### Crystals that contain tantalum: elastic constant C33 and basal-plane Drude plasma energy

Calculated values (PBEsol, the unnamed code) of the elastic constant C33 and basal-plane Drude plasma energy are tabulated for 15 crystals that contain tantalum.

```
crystal    structure  C33 (GPa)  basal-plane Drude plasma energy (eV)
TaNb2Ru3      P4/mmm      328.0                                   5.6
TaAlCo2       P4/mmm      328.7                                   5.0
TaNbMo          P3m1      259.4                                   7.6
Ti2TaC2N       P-3m1      548.1                                   6.4
TaAlCN          P3m1      350.8                                   3.2
TaAlCuAg        P4mm      190.6                                   5.2
TaWSi2Ge2     P4/mmm      422.4                                   4.4
TaSiN2          P3m1      439.3                                   3.7
TaWMoN3           R3      780.2                                   6.0
Ta2CuRu       I4/mmm      346.8                                   5.8
Ta2VC3         P-3m1      558.3                                   5.5
TaNbC          P-3m1      478.8                                   3.0
TiTaWC3         I4mm      704.5                                   6.9
Ta2VCN2         P3m1      836.4                                   4.4
TaSiC2         P-4m2      340.0                                   5.1
```

In this set, the basal-plane Drude plasma energy and the elastic constant C33 appear unrelated. The basal-plane Drude plasma energy ranges from 3.0 eV for TaNbC to 7.6 eV for TaNbMo.

Calculations like these leave open whether all of the crystals can be made, and some of them exist only on paper.